What you see in the table are the maximum atomic spin moment and formation energy of 11 crystals of space group I-4m2, calculated with PBE using GPAW. The column with the mean atomic mass needs no calculation at all. You can read it off the formula.

```
crystal    max. spin moment of an atom (μB)  formation energy (eV/atom)  mean atomic mass (u)
TiNbO4                                0.409                      −2.777                    34
NbMoO4                                2.047                      −2.095                    42
VWO4                                  1.956                      −2.051                    50
MnFeNi2                               3.128                       0.017                    57
FeCoNi2                               2.680                      −0.034                    58
FeCoPd2                               2.973                       0.010                    82
BaFeAuAs2                             2.804                      −0.479                   108
BaFeHgAs2                             2.820                      −0.301                   109
MnAuSb                                4.013                       0.055                   125
MnFePt2                               3.460                      −0.196                   125
FeCoPt2                               2.938                      −0.130                   126
```

The maximum atomic spin moment spans from 0.409 μB for TiNbO4 up to 4.013 μB for MnAuSb. If you sort by formation energy, the maximum atomic spin moment tends to climb along with it. It is a tendency, not a strict rule. One pair that breaks the pattern is FeCoNi2 and BaFeHgAs2. The formation energy of FeCoNi2 is −0.034 eV/atom and that of BaFeHgAs2 is −0.301 eV/atom, yet the maximum atomic spin moment of FeCoNi2, 2.680 μB, is smaller than the 2.820 μB of BaFeHgAs2. Here is a series that isn't monotonic: FeCoNi2 2.680 μB, FeCoPd2 2.973 μB, FeCoPt2 2.938 μB. One element moves down its group, and the maximum atomic spin moment changes direction along the way. For the 3 crystals that contain oxygen, the maximum atomic spin moment averages 1.471 μB, compared with 3.102 μB for the remaining ones.